I ran PET-MAD-S 1.6 calculations in UPET for 13 crystals of space group P3m1, and the table collects the resulting Young's modulus and mean nearest-neighbour distance.

```
crystal      Young's modulus (GPa)  mean nearest-neighbour distance (Å)
TiMoCN                         381                               2.1574
Si5SnC6                        360                               1.8976
WSi3C4                         338                               1.8938
Sc3Al3Ga2N8                    191                               1.9480
Al3InB2N6                      148                               1.7473
InTlN2                         116                               2.1899
AlGa2As2N                      111                               2.1969
GaAlAs2                        100                               2.4566
AlCuAg                          93                               2.6111
Zn3CdSe4                        64                               2.4751
Zn2CdHgS4                       57                               2.4097
CuAg2Sn                         48                               2.7470
Cd2SeS                          42                               2.5736
```

In most cases, a crystal whose mean nearest-neighbour distance is larger has a Young's modulus that is lower. The trend does not hold everywhere. TiMoCN has a larger mean nearest-neighbour distance than Al3InB2N6 (2.1574 Å vs. 1.7473 Å), and still its Young's modulus (381 GPa) is higher than that of Al3InB2N6 (148 GPa). Among the crystals, 3 contain carbon. Their average Young's modulus is 360 GPa, against 97 GPa for the rest of the table. Of all the entries, TiMoCN comes out with the highest Young's modulus (381 GPa) and Cd2SeS with the lowest (42 GPa). Keep in mind that these results say nothing about whether each crystal can be made. Some of them exist only on paper.